Bulk modulus and formation energy for a set of crystals of space group C222

Each row gives the calculated bulk modulus and formation energy of one of 9 crystals of space group C222 (PET-MAD-S 1.6, UPET 0.3.1).

| crystal | bulk modulus (GPa) | formation energy (eV/atom) |
|---|---|---|
| TiNb2Si6 | 154.29 | -0.5351 |
| HfTi3Si8 | 129.62 | -0.4965 |
| TiTa2Si6 | 154.78 | -0.4905 |
| TiV2Si6 | 160.65 | -0.4709 |
| In3SbP2 | 56.29 | -0.2834 |
| AlGa5Sb6 | 49.02 | -0.2383 |
| Al8Cu3Ru | 111.69 | -0.2382 |
| CuPdSn8 | 54.24 | -0.0042 |
| AuHgSn8 | 51.71 | 0.1251 |

The bulk modulus ranges from 49.02 GPa for AlGa5Sb6 to 160.65 GPa for TiV2Si6. Where the formation energy is higher, the bulk modulus tends to be lower. Compare TiV2Si6 and TiNb2Si6: the formation energy is -0.4709 eV/atom against -0.5351 eV/atom, so higher for TiV2Si6, but the bulk modulus of TiV2Si6, 160.65 GPa, is higher than the 154.29 GPa of TiNb2Si6. For TiV2Si6 160.65 GPa, TiNb2Si6 154.29 GPa, TiTa2Si6 154.78 GPa, where only one element changes down its group, the bulk modulus follows no single direction. The 4 crystals that contain titanium have a mean bulk modulus of 149.84 GPa, the others one of 64.59 GPa. AlGa5Sb6 and Al8Cu3Ru almost match in formation energy (-0.2383 eV/atom against -0.2382 eV/atom). Their bulk moduli, 49.02 GPa and 111.69 GPa, do not.